### Crystals that contain bismuth compared by density and maximum atomic spin moment

This memo covers 6 crystals that contain bismuth. Their density and maximum atomic spin moment come from PBE calculations run in GPAW 26.7.0 and are given in the table that follows.

```
crystal,structure,density (g/cm³),max. spin moment of an atom (μB)
KMnBi,P4/nmm,5.401,3.8
ScMn2BiO6,R3,6.406,4.0
SrMnFeBiO6,R3,6.930,3.8
TiFeBi2O6,Amm2,6.575,3.4
FeBiTe3,cubic perovskite,7.857,2.3
CaFePbBiO6,F-43m,7.337,2.5
```

The highest density in the table belongs to FeBiTe3, and the lowest density belongs to KMnBi. In most rows, a higher density is paired with a smaller maximum atomic spin moment. Treat this as a tendency, not a rule. When ScMn2BiO6 and KMnBi are compared, the tendency is reversed: ScMn2BiO6 has the higher density, 6.406 g/cm³ against 5.401 g/cm³, yet its maximum atomic spin moment is larger, 4.0 μB against 3.8 μB. Splitting the table by whether the crystals contain manganese gives a mean density of 6.246 g/cm³ for those 3 crystals and 7.256 g/cm³ for the rest. PBE usually gives volumes slightly larger than measured, and so densities slightly too low.